Here we have 7 crystals of the CsCl type that contain gold, and for each of them the density of states near the Fermi level and elastic constant C11 as calculated with PBE. The calculations were run in VASP.

\begin{tabular}{lrr}
\hline
crystal & DOS within 0.2 eV of the Fermi level (states/eV per atom) & C11 (GPa) \\
\hline
MgAu & 0.28 & 102 \\
ZnAu & 0.25 & 121 \\
InAu & 0.42 & 64 \\
HfAu & 1.24 & 139 \\
MnAu & 0.57 & 132 \\
CdAu & 0.25 & 90 \\
LuAu & 0.49 & 138 \\
\hline
\end{tabular}

On the whole, crystals with a higher elastic constant C11 also have a higher density of states near the Fermi level, though the pattern is not without exceptions. ZnAu does not fit this tendency: its elastic constant C11 is higher than that of InAu (121 GPa against 64 GPa), yet its density of states near the Fermi level is lower (0.25 states/eV per atom against 0.42 states/eV per atom). HfAu and LuAu have nearly the same elastic constant C11, 139 GPa and 138 GPa, yet their densities of states near the Fermi level differ clearly: 1.24 states/eV per atom against 0.49 states/eV per atom. The highest elastic constant C11 in the table belongs to HfAu, at 139 GPa, and the lowest to InAu, at 64 GPa.